**Computed surface energy and band gap for films that contain gallium**

We report here the surface energy and band gap of 6 films that contain gallium, as calculated at the PBEsol level in Quantum ESPRESSO.

```
crystal,crystal structure,film,surface energy (J/m²),band gap (eV)
ZnAl2Ga2Pt(010),R3m,6.3 Å,1.16,0.00
GaCoAgSb(100),Pmn2_1,9.4 Å,0.94,0.00
Al2Ga2PdGe(11-20),R3m,6.4 Å,0.94,0.00
GaIn4As4P(010),Imm2,4.2 Å,0.49,0.88
AlGa4P5(100),I-4m2,7.7 Å,0.90,1.15
Ga3AsP2(010),Cm,17.5 Å,0.77,0.90
```

The surface energy broadly decreases as the band gap increases across the table. AlGa4P5(100) and GaIn4As4P(010) depart from this pattern: with 1.15 eV against 0.88 eV, AlGa4P5(100) has the larger band gap, yet its surface energy of 0.90 J/m² is higher than the 0.49 J/m² found for GaIn4As4P(010).

Values of the surface energy range from 0.49 J/m² for GaIn4As4P(010) to 1.16 J/m² for ZnAl2Ga2Pt(010). Averaged over the 3 crystals that contain phosphorus, the surface energy is 0.72 J/m². For the other crystals the mean is 1.01 J/m².